Net spin moments per atom across crystals of space group P3m1

This table gives net spin moments per atom for 9 crystals of space group P3m1. Calculations done in CP2K at the PBEsol level. Structures were relaxed beforehand with a different method, rev-vdW-DF2. Mean atomic mass is not a calculated result. It follows from the formula.

```
crystal    mean atomic mass (u)  net moment per atom (μB)
ZrHfVS6                    57.0                     0.111
ZrVSnS6                    50.4                     0.114
V2W2Te7Se                 120.1                     0.147
VSn3SeS7                   59.2                     0.087
ZrNbVS6                    47.5                     0.116
VW3Se3S5                   83.3                     0.060
TiSi3SnC3                  35.9                     0.038
ZrTiVS6                    42.5                     0.113
VW3SeS7                    75.5                     0.056
```

V2W2Te7Se has the largest net spin moment per atom in the table, 0.147 μB. TiSi3SnC3 has the smallest, 0.038 μB. Net spin moment per atom and mean atomic mass do not follow each other here in any clear way. Mean net spin moment per atom for the 4 crystals that contain zirconium: 0.114 μB. For the rest: 0.078 μB. Whether each of these crystals can be made is open. These calculations don't answer it, and some crystals exist only on paper.